**Tin-doped crystals and their change in volume per atom and distance to the site's neighbours**

Table entries give the change in volume per atom and distance to the site's neighbours for 9 tin-doped crystals. These values come from LAK calculations carried out in VASP 6.6.1.

```
crystal     crystal structure                                                                defect  change in volume (%)  mean distance to neighbours (Å)
SiGe                     Imm2                                            Sn-doped, cell of 32 atoms                  1.70                             2.57
Al4Ag                   P-6m2                                            Sn-doped, cell of 40 atoms                  1.88                             2.92
Al3Ga3AsP5               Pmm2                                            Sn-doped, cell of 24 atoms                  3.59                             2.63
MnPtSb           half-Heusler                                            Sn-doped, cell of 24 atoms                 -0.10                             2.74
GaInAsN                  P3m1                                            Sn-doped, cell of 32 atoms                  0.90                             2.73
Al5InSb6                   Pm                                            Sn-doped, cell of 24 atoms                  2.78                             2.93
Al3GaSb2P2              P-4m2                                            Sn-doped, cell of 32 atoms                  2.61                             2.65
BaAlSiH                  P3m1  Sn-doped, +0.5% biaxial strain in the (0001) plane, cell of 36 atoms                  0.69                             1.92
MgAl3                    Cmmm                                            Sn-doped, cell of 32 atoms                  0.97                             2.96
```

The distance to the site's neighbours ranges from 1.92 Å for Sn-doped BaAlSiH to 2.96 Å for Sn-doped MgAl3. In this table, the change in volume per atom and the distance to the site's neighbours show no clear relation.